Band gap and mean nearest-neighbour distance for a set of crystals that contain germanium

Listed: band gap and mean nearest-neighbour distance of 10 crystals that contain germanium, computed with PW91 in VASP 6.6.1. The mean atomic mass is not a calculated result. It follows from the formula.

| crystal | structure | mean atomic mass (u) | band gap (eV) | mean nearest-neighbour distance (Å) |
|---|---|---|---|---|
| Si5GeN8 | F-43m | 23.2 | 3.5 | 1.8473 |
| Si3GeO8 | P2/m | 23.7 | 3.6 | 1.8027 |
| SiGe3O8 | P2/m | 31.2 | 1.7 | 1.8600 |
| Ge3N4 | Fd-3m | 39.1 | 1.7 | 1.9570 |
| KAlGe | P4/nmm | 46.2 | 0.0 | 2.8866 |
| Ti2SiGe | Pmma | 49.1 | 0.0 | 2.6082 |
| SiGe | R-3m | 50.4 | 0.4 | 2.4201 |
| TiGe | zinc blende | 60.2 | 0.2 | 2.5326 |
| SiGeSn2 | C2/m | 84.5 | 0.0 | 2.5591 |
| ZrPtGe | half-Heusler | 119.6 | 1.2 | 2.6913 |

A tendency is seen: as the band gap rises, the mean nearest-neighbour distance mostly falls. The trend is not followed by ZrPtGe and TiGe. The band gap of ZrPtGe is larger (1.2 eV, against 0.2 eV for TiGe), while the mean nearest-neighbour distance of ZrPtGe, at 2.6913 Å, is larger than the 2.5326 Å of TiGe.